Crystals that contain rubidium with their computed elastic constant C44, basal-plane lattice thermal conductivity at 300 K and formation energy

This entry collects 7 crystals that contain rubidium. For each one, the elastic constant C44, basal-plane lattice thermal conductivity at 300 K and formation energy were calculated with PET-OMAD-S, and the runs were done in UPET.

```
crystal  C44 (GPa)  basal-plane lattice thermal conductivity at 300 K (W/(m K))  formation energy (eV/atom)
RbLaS2        20.3                                                            2                       -1.79
RbLuTe2       20.4                                                            2                       -1.16
RbBiS2        26.1                                                            2                       -0.82
RbYS2         26.8                                                            5                       -1.92
RbLuS2        27.5                                                            3                       -1.72
RbLuSe2       29.4                                                            3                       -1.56
RbScS2        32.8                                                            5                       -1.78
```

- Of all entries, RbScS2 has the highest elastic constant C44 (32.8 GPa) and RbLaS2 has the lowest elastic constant C44 (20.3 GPa).
- By and large, the elastic constant C44 and the basal-plane lattice thermal conductivity at 300 K rise together here: where the elastic constant C44 is higher, the basal-plane lattice thermal conductivity at 300 K is usually higher too.
- RbLuSe2 runs against this trend. Its elastic constant C44 is higher than that of RbYS2 (29.4 GPa against 26.8 GPa), yet its basal-plane lattice thermal conductivity at 300 K is lower (3 W/(m K) against 5 W/(m K)).